# Work function and surface energy of films with (010) faces that contain molybdenum

12 films with (010) faces that contain molybdenum, work function and surface energy. All values calculated with PBEsol in VASP.

| crystal | crystal structure | film | work function (eV) | surface energy (J/m²) |
|---|---|---|---|---|
| W5Mo(010) | Cmmm | 8.9 Å | 4.904 | 3.485 |
| Ta2W3Mo(010) | Cmm2 | 9.1 Å | 4.841 | 3.132 |
| WMo(010) | Pmm2 | 20.0 Å | 4.774 | 3.321 |
| TaMo(010) | Cmmm | 11.5 Å | 4.748 | 2.807 |
| Ta2W2Mo(010) | Fmm2 | 4.6 Å | 4.707 | 3.073 |
| TaWMo3(010) | Cm | 4.5 Å | 4.554 | 3.120 |
| WMo4(010) | Fmmm | 4.4 Å | 4.545 | 3.059 |
| WMo3Si8(010) | Immm | 11.7 Å | 4.483 | 2.673 |
| Ti2WMoC4(010) | C2/m | 6.1 Å | 4.250 | 3.307 |
| TaMo3N4(010) | C2/m | 7.2 Å | 4.056 | 2.747 |
| HfMoSi(010) | Pnma | 3.5 Å | 3.991 | 2.650 |
| Ti3MoCN(010) | Imm2 | 4.2 Å | 3.505 | 2.080 |

The surface energy of W5Mo(010), 3.485 J/m², is the highest in the table. That of Ti3MoCN(010), 2.080 J/m², is the lowest. In most cases, the larger the work function, the higher the surface energy.

Compare TaMo(010) and Ti2WMoC4(010): work function 4.748 eV against 4.250 eV, surface energy 2.807 J/m² against 3.307 J/m². Here the larger work function comes with a surface energy that is lower. Of the crystals listed, 8 contain tungsten. Their mean surface energy is 3.146 J/m², against 2.571 J/m² for the others.